Crystals that contain selenium: mean nearest-neighbour distance, formation energy, effective electron mass and minimum direct gap

The following table reports calculated mean nearest-neighbour distance, formation energy, effective electron mass and minimum direct gap for 13 crystals that contain selenium. The calculations were made with PBEsol, and GPAW 26.7.0 was used throughout.

| crystal | mean nearest-neighbour distance (Å) | formation energy (eV/atom) | electron mass (mₑ) | minimum direct gap (eV) |
|---|---|---|---|---|
| NaYSe2 (R-3m) | 2.883 | -1.72 | 0.483 | 2.676 |
| CaZrSeO2 (P4/mmm) | 2.344 | -2.54 | 0.433 | 2.402 |
| TaCu3Se3S (R3m) | 2.359 | -0.52 | 1.109 | 2.078 |
| Mg3Zn3Se5S (P3m1) | 2.457 | -0.94 | 0.156 | 1.703 |
| MgZn3Se4 (Cm) | 2.454 | -0.79 | 0.114 | 1.452 |
| CsLiSe2 (P6_3/mmc) | 2.889 | -0.68 | 0.521 | 1.389 |
| CuBSe2 (I-42d) | 2.150 | -0.13 | 0.421 | 1.356 |
| ZnSe (wurtzite) | 2.438 | -0.66 | 0.097 | 1.298 |
| CaPbSe2 (R-3m) | 2.978 | -1.26 | 0.196 | 1.247 |
| Mg3Ag2Se4 (P-43m) | 2.621 | -0.76 | 0.080 | 0.694 |
| MgCd3Te2Se2 (Pm) | 2.654 | -0.58 | 0.078 | 0.463 |
| Zn2HgSe2S (I-4m2) | 2.432 | -0.54 | 0.052 | 0.412 |
| Zn2InAgSe4 (I-42m) | 2.490 | -0.51 | 0.050 | 0.407 |

Crystals with a larger minimum direct gap tend, on the whole, to have a larger effective electron mass as well. The tendency does not hold for NaYSe2 and TaCu3Se3S. With a minimum direct gap of 2.676 eV, NaYSe2 lies above TaCu3Se3S at 2.078 eV, yet the effective electron mass of NaYSe2 is smaller, with 0.483 mₑ against 1.109 mₑ. Taking separately the 5 crystals that contain zinc, one obtains a mean effective electron mass of 0.094 mₑ. The remaining crystals give 0.415 mₑ.